The following table holds results for 8 films that contain tin, namely their ionisation energy, electron affinity and minimum direct gap. These were computed with PBEsol in GPAW 26.7.0. The crystal structures used here were relaxed beforehand with r2SCAN.

| crystal | crystal structure | film | ionisation energy (eV) | electron affinity (eV) | minimum direct gap (eV) |
|---|---|---|---|---|---|
| Cd2Sn3O8(110) | C2/m | 10.9 Å | 6.740 | 5.68 | 1.07 |
| HfSnO4(110) | I4_1md | 4.8 Å | 7.829 | 5.51 | 2.31 |
| Si3Ge2SnC2(11-20) | P3m1 | 3.6 Å | 4.957 | 3.95 | 1.02 |
| GeSnTeSe(11-20) | R3m | 8.4 Å | 4.719 | 3.92 | 1.00 |
| Sn3TeSe2(100) | Immm | 8.7 Å | 4.308 | 3.83 | 0.49 |
| GeSnSeS(11-20) | R3m | 8.0 Å | 4.661 | 3.77 | 1.16 |
| Si5Sn(010) | Imm2 | 11.9 Å, H-capped | 4.165 | 3.56 | 0.60 |
| Si2Sn(100) | I-4m2 | 4.1 Å, H-capped | 4.719 | 3.33 | 1.39 |

The largest minimum direct gap in the table belongs to HfSnO4(110) (2.31 eV), and the smallest to Sn3TeSe2(100) (0.49 eV). Across most of the table, the crystals with a larger minimum direct gap are also the ones with a higher ionisation energy. This does not hold for GeSnSeS(11-20) and Si3Ge2SnC2(11-20). Although GeSnSeS(11-20) has the larger minimum direct gap of the two (1.16 eV against 1.02 eV), its ionisation energy is lower, at 4.661 eV against 4.957 eV.